Below are the mean nearest-neighbour distance and formation energy of 13 crystals that contain tellurium. Each value was computed with r2SCAN+rVV10 in VASP 6.6.1.

```
crystal,mean nearest-neighbour distance (Å),formation energy (eV/atom)
Ti2TeSe3 (P3m1),2.6073,-1.058
Pd4SnTe5Se5 (P3m1),2.6756,-0.265
CrSiTe3 (R-3),2.5255,-0.321
Pt2TeSe2S (P3m1),2.5251,-0.412
Ge3Bi2Te4Se2 (R3m),2.8725,-0.127
Sn4Te2Se3S2O (Pm),2.5710,-0.439
Ge3PbTe4 (Pm),2.8134,-0.123
HfPtTe2Se2 (P3m1),2.6665,-0.828
SnTeSe (P6_3mc),2.9182,-0.068
TaMo3Te8 (Imm2),2.7338,-0.319
Sn4TeSe2S (Pm),2.7333,-0.427
Sn2Te3Se (P3m1),2.9552,-0.074
HfPtTeSe3 (Pm),2.5857,-0.844
```

In most of the table, where the formation energy is higher, the mean nearest-neighbour distance is larger as well. The tendency does not hold for CrSiTe3 and HfPtTe2Se2. The formation energy of CrSiTe3, -0.321 eV/atom, is higher than that of HfPtTe2Se2, -0.828 eV/atom, but its mean nearest-neighbour distance, 2.5255 Å, is smaller than the 2.6665 Å of HfPtTe2Se2. Another exception is Pt2TeSe2S. Its formation energy of -0.412 eV/atom is higher than the -1.058 eV/atom of Ti2TeSe3, yet its mean nearest-neighbour distance, 2.5251 Å, is smaller than that of Ti2TeSe3 (2.6073 Å). The mean nearest-neighbour distance is largest for Sn2Te3Se (2.9552 Å) and smallest for Pt2TeSe2S (2.5251 Å).